# Films that contain aluminium: work function and density of states near the Fermi level

This entry covers 7 films that contain aluminium. Their work function and density of states near the Fermi level come from PBE+D3(BJ) calculations run in CP2K 2026.2. All calculations start from structures that had already been relaxed with PBEsol.

```
crystal          crystal structure    film  work function (eV)  DOS within 0.2 eV of the Fermi level (states/eV per atom)
NaAlSi(100)                 P4/nmm  12.3 Å                 3.5                                                        0.1
AlBPN(010)                      Cm   4.6 Å                 4.3                                                        0.3
Al3Cu(10-10)                 P-3m1   7.2 Å                 4.1                                                        0.3
AlGa2Sb2As(100)              I-4m2   5.3 Å                 4.3                                                        0.3
Al3Cu2(010)                   C2/m  13.1 Å                 4.1                                                        0.3
Al5Cu3Ag2(010)                C2/m   8.3 Å                 4.7                                                        0.4
AlAg(11-20)                   R-3m   8.8 Å                 4.4                                                        0.4
```

A higher density of states near the Fermi level tends to come with a larger work function in this table. Looking at the work function, NaAlSi(100) is at the low end of the table with 3.5 eV and Al5Cu3Ag2(010) at the high end with 4.7 eV.